# A survey of surface energy and mean nearest-neighbour distance in films with (10-10) faces

Below, 12 films with (10-10) faces are compared by their surface energy and mean nearest-neighbour distance, each calculated with PET-OMat-S as implemented in UPET.

<table>
<tr><th>crystal</th><th>crystal structure</th><th>film</th><th>surface energy (J/m²)</th><th>mean nearest-neighbour distance (Å)</th></tr>
<tr><td>AlGa(10-10)</td><td>R-3m</td><td>10.0 Å</td><td>0.6</td><td>2.741</td></tr>
<tr><td>NiS(10-10)</td><td>NiAs type</td><td>5.9 Å</td><td>0.4</td><td>2.308</td></tr>
<tr><td>Ta2NbC3(10-10)</td><td>P-3m1</td><td>11.0 Å</td><td>3.0</td><td>2.125</td></tr>
<tr><td>GeSn(10-10)</td><td>NiAs type</td><td>7.1 Å</td><td>0.4</td><td>2.902</td></tr>
<tr><td>CdTe(10-10)</td><td>wurtzite</td><td>16.2 Å</td><td>0.2</td><td>2.830</td></tr>
<tr><td>ZnCo(10-10)</td><td>P6/mmm</td><td>15.5 Å</td><td>1.3</td><td>2.452</td></tr>
<tr><td>Na2Pt(10-10)</td><td>P6_3/mmc</td><td>4.2 Å</td><td>0.4</td><td>2.756</td></tr>
<tr><td>MnInCu4(10-10)</td><td>P6_3mc</td><td>12.7 Å</td><td>1.2</td><td>2.555</td></tr>
<tr><td>Al2Cu(10-10)</td><td>CdI2 type</td><td>12.5 Å</td><td>1.0</td><td>2.513</td></tr>
<tr><td>Cr2AlC(10-10)</td><td>P6_3/mmc</td><td>7.4 Å</td><td>2.7</td><td>2.126</td></tr>
<tr><td>Zn(10-10)</td><td>hcp</td><td>13.7 Å</td><td>0.6</td><td>2.711</td></tr>
<tr><td>Cu5W(10-10)</td><td>P6_322</td><td>3.9 Å</td><td>1.8</td><td>2.464</td></tr>
</table>

The surface energy and the mean nearest-neighbour distance tend to run counter to each other, with a higher surface energy generally accompanied by a smaller mean nearest-neighbour distance. MnInCu4(10-10) does not fit this tendency: its surface energy is higher than that of NiS(10-10) (1.2 J/m² against 0.4 J/m²), yet its mean nearest-neighbour distance is larger (2.555 Å against 2.308 Å).